Formation energy and minimum direct gap in crystals that contain gallium

For 11 crystals that contain gallium I computed the formation energy and minimum direct gap using r2SCAN+rVV10 as implemented in VASP 6.6.1. The values are collected below. The column with mean atomic mass is taken from the formula, not from any calculation.

| crystal | structure | formation energy (eV/atom) | mean atomic mass (u) | minimum direct gap (eV) |
|---|---|---|---|---|
| Al5GaN6 | P31m | −1.5703 | 24.1 | 4.429 |
| GaB2N3 | Fmm2 | −0.9770 | 22.2 | 4.117 |
| Ga2HgS4 | I-4 | −0.7239 | 66.9 | 2.066 |
| AlGaAg2S4 | I-4 | −0.8076 | 55.1 | 2.020 |
| Ga2AsP | Pmn2_1 | −0.4652 | 61.3 | 1.622 |
| GaInS2 | R3m | −0.7419 | 62.2 | 1.447 |
| Ga2HgSe4 | I-4 | −0.5893 | 93.7 | 1.385 |
| GaBN2 | P3m1 | −0.0072 | 27.1 | 1.115 |
| GaB2As2P | Amm2 | 0.2743 | 45.4 | 0.633 |
| GaSb | zinc blende | −0.1995 | 95.7 | 0.472 |
| Ga2SbAs | Pmn2_1 | −0.2926 | 84.0 | 0.375 |

I see the minimum direct gap and the formation energy moving in opposite directions in most cases: a crystal with a larger minimum direct gap usually has a lower formation energy. An exception I find is GaBN2, whose minimum direct gap (1.115 eV) is larger than that of Ga2SbAs (0.375 eV) while its formation energy (−0.0072 eV/atom) is higher than that of Ga2SbAs (−0.2926 eV/atom). The highest formation energy here belongs to GaB2As2P, at 0.2743 eV/atom. At the other end is Al5GaN6, with −1.5703 eV/atom.